### Calculated minimum direct gap, ionisation energy and electron affinity for single layers

The table lists minimum direct gap, ionisation energy and electron affinity for 15 single layers, calculated with PBE+D3 in GPAW.

```
crystal	minimum direct gap (eV)	ionisation energy (eV)	electron affinity (eV)
AlBSb2	1.0	4.8	4.2
Sb2TeSe2	1.0	5.5	4.7
BiSbTe3	1.0	5.1	4.4
SnSe2	1.1	6.0	5.2
InSe	1.6	6.0	4.4
GaTe	1.7	5.3	3.8
GaSe	2.0	5.8	3.9
GaN	2.4	5.3	3.4
SnI2	2.5	5.9	3.8
GaS	2.6	6.3	3.8
CdI2	2.7	6.3	3.9
PbI2	2.9	6.4	3.8
AlBN2	3.3	5.3	2.0
AlN	3.6	5.3	2.4
BN	4.7	5.8	1.2
```

The 4 crystals that contain nitrogen have a mean minimum direct gap of 3.5 eV, the rest 1.8 eV. Crystals with a larger electron affinity mostly have a smaller minimum direct gap, with some exceptions. CdI2 and GaTe go against this: CdI2 has the larger electron affinity (3.9 eV against 3.8 eV) but the larger minimum direct gap (2.7 eV against 1.7 eV). A further exception is PbI2 versus GaN. Despite the larger electron affinity of PbI2, 3.8 eV against 3.4 eV, its minimum direct gap is larger, 2.9 eV against 2.4 eV.